# The band gaps of crystals with the wurtzite structure from calculation

We calculated the band gaps of 7 crystals with the wurtzite structure with WC in SIESTA. The table collects the results. Before the calculations, each structure was relaxed with PBE. Unlike the other columns, the mean atomic mass follows directly from the formula.

| crystal | mean atomic mass (u) | band gap (eV) |
|---|---|---|
| NbN | 53.5 | 0.000 |
| AlN | 20.5 | 4.102 |
| GaN | 41.9 | 1.706 |
| BN | 12.4 | 5.159 |
| SiC | 20.0 | 2.182 |
| GaP | 50.3 | 1.207 |
| InN | 64.4 | 0.000 |

- Crystals with a higher mean atomic mass tend to have a smaller band gap.
- AlN runs against this tendency: its mean atomic mass is higher than that of SiC (20.5 u vs. 20.0 u), but its band gap is larger (4.102 eV vs. 2.182 eV).
- The band gap drops at each step along BN 5.159 eV, AlN 4.102 eV, GaN 1.706 eV, InN 0.000 eV, in which one element moves down its group.